Calculations with PET-OMat-S in UPET supply the distance to the site's neighbours and change in volume per atom of 8 point defects in crystals that contain sulfur, which the following table sets side by side.

| crystal | crystal structure | defect | mean distance to neighbours (Å) | change in volume (%) |
|---|---|---|---|---|
| K2S | antifluorite | Se-doped, cell of 24 atoms | 3.305 | 1.4 |
| SnPb4S5 | R-3m | 6.67% Br | 3.207 | 2.4 |
| Hf3As2S3 | P-62m | P-doped, cell of 24 atoms | 2.832 | -1.0 |
| ZnS | P6_3mc | 16.7% Br | 2.768 | 6.9 |
| CdZnS2 | P3m1 | 25% Au | 2.466 | -1.6 |
| In2FeS4 | spinel | Cr-doped, cell of 28 atoms | 2.368 | 0.4 |
| AlCuS2 | I-42d | Zn-doped, cell of 32 atoms | 2.363 | 0.8 |
| Al2CS | R3m | As-doped, −2% biaxial strain in the (0001) plane, cell of 28 atoms | 2.357 | 1.8 |

This set of crystals reveals no clear connection between the distance to the site's neighbours and the change in volume per atom. The change in volume per atom ranges from -1.6 % for CdZnS2 with 25% Au up to 6.9 % for ZnS with 16.7% Br.